Table of point defects in crystals that contain carbon with distance to the site's neighbours and change in volume per atom

Here we collect distance to the site's neighbours and change in volume per atom of 12 point defects in crystals that contain carbon, each value calculated with MACE-MPA-0 using MACE.

```
crystal     crystal structure                      defect  mean distance to neighbours (Å)  change in volume (%)
Hf4NbC5                I4/mmm                       20% O                             2.32                  -1.8
Zr3NbC4                  R-3m  Ta-doped, cell of 32 atoms                             2.28                  -1.4
Zr3Hf2CN4                R-3m                    11.1% Ta                             2.24                  -0.9
Ti2InC               P6_3/mmc                    12.5% Ag                             3.09                  -0.7
CoCO3                    R-3c  Fe-doped, cell of 40 atoms                             2.13                  -0.1
Ti2TaAlC2              P6_3mc                      25% Nb                             2.17                   0.3
Si3Ge4Sn2C               Imm2  Al-doped, cell of 30 atoms                             2.46                   0.7
W2MoC3                  P-6m2                     8.33% P                             2.30                   2.5
Zr8CN7                   C2/m   S-doped, cell of 32 atoms                             2.49                   2.7
GeC               zinc blende                     6.25% P                             2.26                   3.2
SrHfB2C2                P-3m1   P-doped, cell of 24 atoms                             1.94                   5.3
Ti8C5                    R-3m                       20% P                             2.34                   9.6
```

For this set, knowing the change in volume per atom tells us little about the distance to the site's neighbours.